## Crystals of space group F-43m that contain oxygen, calculated lattice parameter a and minimum direct gap

For 7 crystals of space group F-43m that contain oxygen, VASP calculations at the AM05 level give the lattice parameter a and minimum direct gap shown below.

```
crystal,a (Å),minimum direct gap (eV)
BaNaZrBiO6,8.32,1.42
BaNaHfBiO6,8.28,1.47
ZrSiO4,8.25,5.20
CsLiCrO4,8.21,2.84
HfSiO4,8.20,5.10
BaNaTiBiO6,8.10,0.78
TiSiO4,7.91,4.27
```

The lattice parameter a does not follow the minimum direct gap in any clear way. One element changes down a group, yet the minimum direct gap rises at some steps and falls at others (TiSiO4 4.27 eV, ZrSiO4 5.20 eV, HfSiO4 5.10 eV). Mean minimum direct gap: 4.86 eV for the 3 crystals that contain silicon, 1.63 eV for the rest.